Below are 8 sheets that contain cadmium with their effective electron mass and ionisation energy. All values were calculated in GPAW at the PBE level.

\begin{tabular}{lrr}
\hline
crystal & electron mass (mₑ) & ionisation energy (eV) \\
\hline
Cd2PI & 0.12 & 4.263 \\
AlInCdSe4 & 0.15 & 4.969 \\
ZnCdBr4 & 0.35 & 7.152 \\
MgCdBr4 & 0.39 & 7.220 \\
ZnCdCl4 & 0.45 & 7.934 \\
CdHgBr4 & 0.47 & 7.091 \\
ZnCdF4 & 0.56 & 8.806 \\
CdSnBr6 & 1.46 & 7.196 \\
\hline
\end{tabular}

Where the ionisation energy is higher, the effective electron mass tends to be larger as well. MgCdBr4 goes against this: its ionisation energy is higher than that of CdHgBr4 (7.220 eV against 7.091 eV), yet its effective electron mass of 0.39 mₑ is smaller than the 0.47 mₑ of CdHgBr4. Of all entries, CdSnBr6 shows the largest effective electron mass (1.46 mₑ) and Cd2PI the smallest (0.12 mₑ).